Computed values of minimum direct gaps for crystals of three elements

The table lists the minimum direct gaps of 6 crystals of three elements, calculated with GLLB-SC in GPAW. Structural relaxation preceded these calculations and was performed with PBE. The mean atomic mass is not a result of the calculations. It follows from the chemical formula.

```
crystal      structure  minimum direct gap (eV)  mean atomic mass (u)
Ba2MgF6          P-3m1                   10.970                    46
Mg5ZnO6           C2/m                    6.346                    24
LiTaO3             R3c                    6.290                    47
NaLiSe    half-Heusler                    5.072                    36
Hf3TiO8          P-4m2                    4.201                    59
Rb2Sn2O3          R-3m                    2.666                    65
```

The minimum direct gap is largest for Ba2MgF6, at 10.970 eV, and smallest for Rb2Sn2O3, at 2.666 eV. A higher mean atomic mass tends to accompany a smaller minimum direct gap, though not in every case. Contrary to this tendency, the minimum direct gap of Ba2MgF6 (10.970 eV) is larger than that of Mg5ZnO6 (6.346 eV), even though the mean atomic mass of Ba2MgF6 (46 u) is higher than that of Mg5ZnO6 (24 u).